**Calculated densities of states near the Fermi level of crystals that contain copper**

Calculated values of the densities of states near the Fermi level are reported for 11 crystals that contain copper. VASP was used throughout, with r2SCAN as the method. The structures used here were obtained from a preceding relaxation with PBEsol. The mean atomic mass is included for reference and is derived from the chemical formula rather than from the calculations.

| crystal | DOS within 0.2 eV of the Fermi level (states/eV per atom) | mean atomic mass (u) |
|---|---|---|
| CaNiCuP2 (I-4m2) | 0.244 | 44.9 |
| LaCuO3 (R-3c) | 0.252 | 50.1 |
| MgCu2 (cubic Laves) | 0.397 | 50.5 |
| TiCu (NiAs type) | 1.056 | 55.7 |
| TiNbCu2 (P2/m) | 0.763 | 67.0 |
| LiLaCu4Ge4 (P4mm) | 0.396 | 69.1 |
| NiCu4AgSn2 (R3m) | 0.292 | 82.3 |
| Cu3Ag3Sn2 (Pmm2) | 0.255 | 94.0 |
| Cu3Ir (Cmmm) | 0.522 | 95.7 |
| CuAgPdSn (F-43m) | 0.297 | 99.1 |
| CuAg4AuSn4 (Pm) | 0.298 | 116.7 |

Of all entries, TiCu shows the highest density of states near the Fermi level (1.056 states/eV per atom) and CaNiCuP2 the lowest (0.244 states/eV per atom). When the density of states near the Fermi level is compared with the mean atomic mass, no clear pattern emerges. For the 4 crystals that contain tin, the density of states near the Fermi level averages 0.285 states/eV per atom, against 0.519 states/eV per atom for all other entries.

It should be kept in mind that such calculations give no indication of whether every one of these crystals can be synthesized. Some are known only on paper.